## Table of Young's modulus, Poisson's ratio, transverse speed of sound and mean nearest-neighbour distance for crystals that contain antimony

The table below lists 11 crystals that contain antimony with their Young's modulus, Poisson's ratio, transverse speed of sound and mean nearest-neighbour distance, all calculated with SevenNet-0 in SevenNet.

| crystal | structure | Young's modulus (GPa) | Poisson's ratio | transverse speed of sound (km/s) | mean nearest-neighbour distance (Å) |
|---|---|---|---|---|---|
| NaLuRhSb | F-43m | 42 | 0.421 | 1.279 | 2.942 |
| CuSbTe2 | P-4m2 | 12 | 0.454 | 0.854 | 2.691 |
| In4SbP3 | Amm2 | 46 | 0.327 | 1.894 | 2.614 |
| Al3GaSbAs2P | Pm | 72 | 0.314 | 2.650 | 2.456 |
| Al2Ga4Sb3P3 | P-4m2 | 56 | 0.338 | 2.174 | 2.473 |
| Ca8BiSb3O2 | Amm2 | 57 | 0.286 | 2.303 | 2.704 |
| InBSbAs | Pm | 25 | 0.314 | 1.271 | 2.364 |
| GaSb | zinc blende | 43 | 0.327 | 1.747 | 2.692 |
| AlIn2SbAs2 | P3m1 | 43 | 0.344 | 1.807 | 2.605 |
| MgSb2O6 | P-42_1m | 189 | 0.286 | 3.627 | 1.962 |
| NiCuPdSb | Pmmm | 52 | 0.435 | 1.359 | 2.667 |

MgSb2O6 has the highest Young's modulus of the table, 189 GPa. At the other end is CuSbTe2, with 12 GPa. Crystals with a higher transverse speed of sound mostly have a higher Young's modulus as well, although this is a tendency rather than a strict rule. Compare AlIn2SbAs2 with NiCuPdSb. Although the transverse speed of sound of AlIn2SbAs2 (1.807 km/s) is higher than that of NiCuPdSb (1.359 km/s), the Young's modulus of AlIn2SbAs2 (43 GPa) is lower than that of NiCuPdSb (52 GPa).